## Sulfur-doped crystals: gap between filled and empty levels and maximum atomic spin moment

The gap between filled and empty levels and maximum atomic spin moment given here for 9 sulfur-doped crystals were calculated, with PBE0@PBE as the method and GPAW 26.7.0 as the code. The relaxation of the structures was carried out with PBEsol, before the calculations reported here.

```
crystal	crystal structure	defect	gap between filled and empty levels (eV)	max. spin moment of an atom (μB)
Mg4AsCl5	P-62m	S-doped, cell of 30 atoms	1.04	0.190
Si3N4	P6_3/m	S-doped, cell of 42 atoms	1.49	0.048
PbBrF	P4/nmm	S-doped, cell of 24 atoms	1.93	0.400
CaH12I2O6	P321	S-doped, cell of 42 atoms	2.34	0.380
LiCl	Immm	S-doped, +1.6% biaxial strain in the (110) plane, cell of 32 atoms	2.39	0.406
NaCl	Immm	S-doped, +0.75% biaxial strain in the (110) plane, cell of 32 atoms	2.59	0.428
LiH2N	I-4	S-doped, cell of 32 atoms	2.68	0.168
SrF2	Pnma	S-doped, cell of 24 atoms	2.71	0.431
MgF2	rutile	S-doped, cell of 24 atoms	3.31	0.463
```

- The gap between filled and empty levels ranges from 1.04 eV for S-doped Mg4AsCl5 to 3.31 eV for S-doped MgF2.
- The maximum atomic spin moment and the gap between filled and empty levels broadly follow each other in this table: where one is larger, the other is mostly larger.
- Against the tendency, the gap between filled and empty levels of S-doped PbBrF is smaller than that of S-doped LiH2N (1.93 eV against 2.68 eV), even though S-doped PbBrF has the larger maximum atomic spin moment (0.400 μB against 0.168 μB).